Listed are 13 films that contain carbon and their ionisation energy and minimum direct gap. The calculations used HSE06 and were carried out in VASP. Relaxation of the structures was done earlier, using PBE.

```
crystal         crystal structure              film  ionisation energy (eV)  minimum direct gap (eV)
SiCO4(110)                 C222_1            13.5 Å                  10.031                      5.1
SrCO3(010)                   Pnma            10.3 Å                   7.276                      5.2
KCaCO3F(11-20)              P-6m2             5.2 Å                   6.868                      5.4
AlAuC2N4(010)                C2/m             7.9 Å                   6.330                      3.5
SiC(110)              zinc blende  13.9 Å, H-capped                   5.700                      2.7
SnC(11-20)               wurtzite   5.4 Å, H-capped                   5.551                      4.0
In2CS(11-20)                  R3m             7.7 Å                   5.301                      1.3
SiGe2C3(010)                   Cm             6.4 Å                   5.012                      1.1
Al2CO(010)                   Ima2             7.8 Å                   4.797                      1.5
TiSiC2(11-20)              P6_3mc             8.0 Å                   4.732                      1.7
HfC(110)              zinc blende             3.6 Å                   4.179                      1.3
Rb2PdC2(11-20)              P-3m1            10.9 Å                   2.919                      2.1
Cs2PdC2(11-20)              P-3m1             5.8 Å                   2.025                      1.4
```

At one end of the minimum direct gap column stands KCaCO3F(11-20) with 5.4 eV. At the other end stands SiGe2C3(010) with 1.1 eV. Crystals with a higher ionisation energy tend to have a larger minimum direct gap as well. In2CS(11-20) and Rb2PdC2(11-20) go against this. Although In2CS(11-20) has the higher ionisation energy of the two (5.301 eV and 2.919 eV), its minimum direct gap of 1.3 eV is smaller than the 2.1 eV of Rb2PdC2(11-20).